Properties of crystals of three elements: minimum direct gap and effective hole mass

The table below lists the minimum direct gap and effective hole mass of 10 crystals of three elements, calculated with AM05 in Quantum ESPRESSO. The crystal structures were relaxed beforehand with PBEsol. The mean atomic mass is not a calculated result but follows directly from the chemical formula.

```
crystal           minimum direct gap (eV)  hole mass (mₑ)  mean atomic mass (u)
Cd5Te4Se (R3m)                      0.409            0.14                115.14
BeCd4Te5 (R3m)                      0.958            0.20                109.67
Al2GaSb3 (Imm2)                     0.872            0.12                 81.49
In4AsP3 (Cm)                        0.307            0.07                 78.39
NaLi5Bi2 (P3m1)                     0.484            0.18                 59.46
Na2CuBr3 (P-3m1)                    1.448            1.92                 58.21
Ta3VO10 (Pm)                        1.644            3.06                 53.84
Mg4TeS3 (P3m1)                      1.448            0.47                 40.12
YAlO3 (Imma)                        4.376            0.99                 32.78
NaLi5As2 (P3m1)                     1.180            0.44                 25.94
```

The largest minimum direct gap belongs to YAlO3 (4.376 eV), the smallest to In4AsP3 (0.307 eV). There is a general tendency for the minimum direct gap to be larger when the effective hole mass is larger. Against this tendency, the minimum direct gap of Cd5Te4Se is smaller than that of Al2GaSb3, 0.409 eV as opposed to 0.872 eV, even though Cd5Te4Se has the larger effective hole mass of the two (0.14 mₑ as opposed to 0.12 mₑ).